**Crystals of space group I-4, calculated formation energy, band gap and density**

VASP calculations with PBEsol provided the formation energy, band gap and density of the 14 crystals of space group I-4 in the table. The mean atomic mass is determined by the formula and requires no calculation.

```
crystal,mean atomic mass (u),formation energy (eV/atom),band gap (eV),density (g/cm³)
AlNO4,17,-1.1535,5.819,2.66
CsP4F13,28,-2.4178,4.591,2.70
Al4As3PO16,26,-2.2009,4.423,2.63
LiZnPO4,24,-2.2119,4.185,3.35
Zn4SiSnO8,38,-1.7529,1.713,5.14
ScNbS4,44,-1.0400,1.681,2.76
ZrSiGePbO8,44,-2.2471,1.398,6.91
AlCuSn2P4,56,-0.2024,0.663,4.30
Al2CuAuSe4,79,-0.5199,0.537,5.80
AlTlHgTe4,135,-0.2105,0.164,6.75
GaIn2AsN4,54,0.1379,0.159,6.23
MgZnSn2Sb4,102,-0.0497,0.000,5.16
Al2InAgTe4,98,-0.1966,0.000,5.56
V4Ge5Sn,69,0.1453,0.000,6.43
```

The table shows a tendency for the band gap and the density to vary in opposite directions. Contrary to this tendency, the density of ZrSiGePbO8 (6.91 g/cm³) is higher than that of MgZnSn2Sb4 (5.16 g/cm³), even though the band gap of ZrSiGePbO8 (1.398 eV) is larger than that of MgZnSn2Sb4 (0.000 eV). Among the crystals, the 4 that contain phosphorus average 3.25 g/cm³ in density, against 5.34 g/cm³ for the remainder.

PBEsol generally underestimates band gaps relative to experiment. The calculations do not indicate which of these crystals can actually be made, and certain of them have been described only in theory.